The table lists the maximum atomic spin moment and band gap on the k-point mesh of 11 crystals of space group C2, calculated with r2SCAN in VASP 6.6.1. The crystal structures had been relaxed with PBE+U before these calculations. Gaps under 0.1 eV are given as zero. The column for mean atomic mass follows from the formula of each crystal and does not depend on the calculations.

| crystal | max. spin moment of an atom (μB) | gap on the k-point mesh (eV) | mean atomic mass (u) |
|---|---|---|---|
| Li2AlNi3O6 | 1.6 | 0.0 | 26.1 |
| AlCo2F9 | 3.2 | 1.0 | 26.3 |
| V4FeCuO12 | 4.1 | 0.0 | 28.6 |
| V8ZnCu3O16 | 1.7 | 0.0 | 32.8 |
| Mn9Zn3O16 | 4.4 | 1.0 | 33.8 |
| SrCoNiF7 | 3.2 | 0.4 | 33.8 |
| Mn3NiAs2O9 | 4.5 | 1.2 | 34.5 |
| SrMnGaF7 | 4.6 | 2.9 | 34.5 |
| Ba2LaCr3O9 | 2.6 | 0.0 | 47.6 |
| Cs3Fe2NiF9 | 3.7 | 1.1 | 49.3 |
| La8CoNi3O17 | 1.5 | 0.5 | 55.8 |

On average, the band gap on the k-point mesh is 1.7 eV for the 3 crystals that contain manganese and 0.4 eV for the rest. The maximum atomic spin moment and the band gap on the k-point mesh tend to rise together: a larger maximum atomic spin moment usually goes with a larger band gap on the k-point mesh. An exception is V4FeCuO12, whose maximum atomic spin moment of 4.1 μB is larger than that of La8CoNi3O17 (1.5 μB), while its band gap on the k-point mesh, 0.0 eV, is smaller than that of La8CoNi3O17, 0.5 eV.